## Volume per atom and density across crystals of space group Cmmm

The table below lists the volume per atom and density of 10 crystals of space group Cmmm. All values were calculated with PBE in VASP.

```
crystal  volume per atom (Å³)  density (g/cm³)
GaSbTe4                  34.0              5.7
In4PtSe                  29.4              6.9
B3I2                     23.8              4.0
PdGe4                    19.2              6.9
Al2Rh                    17.0              5.1
Si2P                     16.5              2.9
NaIr                     16.4             10.9
ZnBe4Se                  15.2              3.3
Be2B3                     7.7              2.2
OsH4                      5.9             11.0
```

There is no discernible relation between the volume per atom and the density in these data. Density follows from two quantities: the mean atomic mass and the volume per atom. It equals the first divided by the second. For a mass in u and a volume in Å³, a factor of 1.6605 converts the result to g/cm³.